We ran RPBE calculations in VASP for 6 crystals that contain arsenic. The table gives the resulting effective electron mass and band gap for each of them. We took structures that had already been relaxed with PBEsol.

```
crystal              electron mass (mₑ)  band gap (eV)
Tl3AsSe2S (Cm)                     0.32           0.45
Tl3AsSe3 (R3m)                     0.25           0.41
Ba10As5Br4Cl (R-3m)                0.44           1.19
BaSrAs4O12 (P2/m)                  0.48           3.52
BaCa2As2 (Cmc2_1)                  0.36           0.72
BaInAs (P3m1)                      0.44           0.53
```

Among these crystals, BaSrAs4O12 has the largest effective electron mass, at 0.48 mₑ, while Tl3AsSe3 has the smallest effective electron mass, at 0.25 mₑ. Sorting the table by effective electron mass shows that the band gap mostly increases along with it, in the sense that a larger effective electron mass tends to go with a larger band gap. An exception to this trend shows up with BaInAs and BaCa2As2. Although BaInAs has the larger effective electron mass of the two (0.44 mₑ against 0.36 mₑ), its band gap is smaller, at 0.53 eV against 0.72 eV.

RPBE tends to underestimate band gaps compared with measurement. The calculations cover every crystal listed, but they don't show whether each one can be made, and some exist only on paper so far.